Calculated values of band gap and mean nearest-neighbour distance across crystals of space group P6_3/mmc that contain oxygen

We report the band gap and mean nearest-neighbour distance of 11 crystals of space group P6_3/mmc that contain oxygen. Every value results from a calculation with PBE+D3(BJ) in GPAW.

| crystal | band gap (eV) | mean nearest-neighbour distance (Å) |
|---|---|---|
| NiO2 | 0.946 | 1.879 |
| LiGaO2 | 2.736 | 1.842 |
| LiO | 2.189 | 1.796 |
| GaAgO2 | 0.591 | 2.042 |
| CuO | 0.000 | 1.861 |
| AlInO3 | 2.310 | 1.949 |
| TaO2 | 0.000 | 2.082 |
| GaInO2 | 0.000 | 2.087 |
| GaCuO2 | 0.761 | 1.907 |
| NbO2 | 0.000 | 2.070 |
| K2Pb3C3O9F2 | 3.374 | 1.716 |

The band gap and the mean nearest-neighbour distance run in opposite directions: where the band gap is larger, the mean nearest-neighbour distance is usually smaller. Compared with CuO, AlInO3 has a larger band gap (2.310 eV against 0.000 eV), yet a larger mean nearest-neighbour distance (1.949 Å against 1.861 Å), contrary to the trend. The largest mean nearest-neighbour distance belongs to GaInO2 (2.087 Å) and the smallest mean nearest-neighbour distance to K2Pb3C3O9F2 (1.716 Å).